The 10 point defects in crystals that contain tungsten in the table come with their change in volume per atom and distance to the site's neighbours. These are MACE-MPA-0+D3(BJ) results from MACE 0.3.16.

```
crystal    crystal structure                      defect  change in volume (%)  mean distance to neighbours (Å)
Na2WSnO6                 R-3  Nb-doped, cell of 40 atoms                 0.807                             2.00
WMo3Se4S4               P3m1                     8.33% P                -0.940                             2.40
WMoSe4                  Pmma   P-doped, cell of 24 atoms                -1.154                             2.41
W2MoS6                    Cm  Ta-doped, cell of 36 atoms                -0.022                             2.44
W2SeS3                 P-6m2                      25% Ta                 1.357                             2.45
W4Se7S                  P3m1  Ta-doped, cell of 36 atoms                 0.480                             2.51
WMo3S8                  Pmm2  Se-doped, cell of 24 atoms                 0.768                             2.52
W3MoSe8                 Pmm2  Br-doped, cell of 24 atoms                 0.914                             2.58
WMo3Se5S3               P3m1  Sb-doped, cell of 36 atoms                 1.258                             2.73
W4Te3Se5                P3m1                     6.67% I                 1.662                             2.78
```

- Crystals with a larger distance to the site's neighbours mostly have a larger change in volume per atom as well.
- Ta-doped W2MoS6 breaks the pattern when set beside Nb-doped Na2WSnO6. Its distance to the site's neighbours is larger (2.44 Å against 2.00 Å). Its change in volume per atom, however, is smaller (-0.022 % against 0.807 %).
- Se-doped WMo3S8 and W2SeS3 with 25% Ta are another exception. Se-doped WMo3S8 has the larger distance to the site's neighbours, with 2.52 Å against 2.45 Å. Yet its change in volume per atom is smaller, with 0.768 % against 1.357 %.